### Data set of mean nearest-neighbour distance, band gap and ionisation energy for films that contain oxygen

The table below contains 10 films that contain oxygen. For each of them it gives the mean nearest-neighbour distance, band gap and ionisation energy, which were calculated with optB88-vdW using SIESTA.

```
crystal         crystal structure                     film  mean nearest-neighbour distance (Å)  band gap (eV)  ionisation energy (eV)
SiO2(100)                P4_2/mnm                   10.6 Å                                1.761            4.4                     8.8
CdSnO3(100)                  C2/m                    5.8 Å                                2.128            1.0                     7.1
Cd2SnO4(010)                 Pbam                   10.1 Å                                2.151            0.6                     6.2
ZnO(10-10)                      –  11 Å, Zn at the surface                                1.949            1.1                     6.1
ZrO2(001)                I4_1/amd                    5.3 Å                                2.089            3.4                     5.9
CuAgO(100)                 P4_322                    4.4 Å                                1.939            0.3                     5.4
Zn3CdO4(10-10)                  –  11 Å, Cd at the surface                                2.003            0.5                     5.3
MgZn3O4(10-10)                  –  11 Å, Mg at the surface                                1.954            1.4                     5.3
Rh2O3(0001)                  R-3c                    9.2 Å                                1.997            0.4                     5.2
HfO2(010)                P2_12_12                    7.7 Å                                2.008            2.2                     3.9
```

Of all crystals in the table, Cd2SnO4(010) has the largest mean nearest-neighbour distance (2.151 Å) and SiO2(100) the smallest (1.761 Å). The mean nearest-neighbour distance does not follow the band gap in any clear way here.